## The densities of crystals of space group Pm-3m

Below are calculated values for 15 crystals of space group Pm-3m. The table gives the densities, computed with PBEsol in the unnamed code. The mean atomic mass column is not computed. It is fixed by the chemical formula.

```
crystal  density (g/cm³)  mean atomic mass (u)
Na                   1.0                 22.99
CaB6                 2.5                 14.99
S                    3.2                 32.06
Li3TeH               3.5                 29.89
SrB6                 3.5                 21.78
P                    3.6                 30.97
BaB6                 4.4                 28.88
Ga                   6.1                 69.72
Zr                   6.4                 91.22
In                   7.0                114.82
Cu                   8.0                 63.55
Ni3CuN               8.4                 50.73
Lu                   9.5                174.97
Hf3TiO8              9.5                 59.28
Au                  16.7                196.97
```

The density and the mean atomic mass tend to rise together. A higher density usually comes with a higher mean atomic mass. Compare Hf3TiO8 with In. The density is 9.5 g/cm³ for Hf3TiO8 and 7.0 g/cm³ for In. The mean atomic mass is 59.28 u for Hf3TiO8 and 114.82 u for In, so it is lower for the crystal with the higher density. The atoms of In are heavier than those of Hf3TiO8. Still, In has the lower density. The reason is its volume per atom: 27.4 Å³ against 10.3 Å³. The mean density is 3.5 g/cm³ for the 3 crystals that contain boron, and 6.9 g/cm³ for the others.